Results for elemental crystals: mean nearest-neighbour distance, maximum atomic spin moment and density

What follows is a table of 8 elemental crystals together with their mean nearest-neighbour distance, maximum atomic spin moment and density, each value calculated with PBEsol in VASP.

```
crystal        mean nearest-neighbour distance (Å)  max. spin moment of an atom (μB)  density (g/cm³)
Co (P4_132)                                 2.3375                             1.647            9.265
Ni (P6_3/mmc)                               2.4451                             0.623            9.389
Dy (hcp)                                    3.4813                             4.616            8.932
Sm (hcp)                                    3.6386                             5.701            7.248
Ni (Cmcm)                                   2.3670                             0.638            8.936
Pr (hcp)                                    3.1061                             1.752           10.202
Ti (Pm-3n)                                  2.6272                             0.227            4.783
Dy (R-3m)                                   3.4773                             4.641            9.011
```

Across the table, crystals with a larger mean nearest-neighbour distance mostly have a larger maximum atomic spin moment as well, although the link is not strict. The comparison between Ti and Co departs from this pattern, since Ti has the larger mean nearest-neighbour distance, 2.6272 Å against 2.3375 Å, while its maximum atomic spin moment is smaller, 0.227 μB against 1.647 μB. Of the crystals in the table, Sm has the largest maximum atomic spin moment, at 5.701 μB, and Ti the smallest maximum atomic spin moment, at 0.227 μB.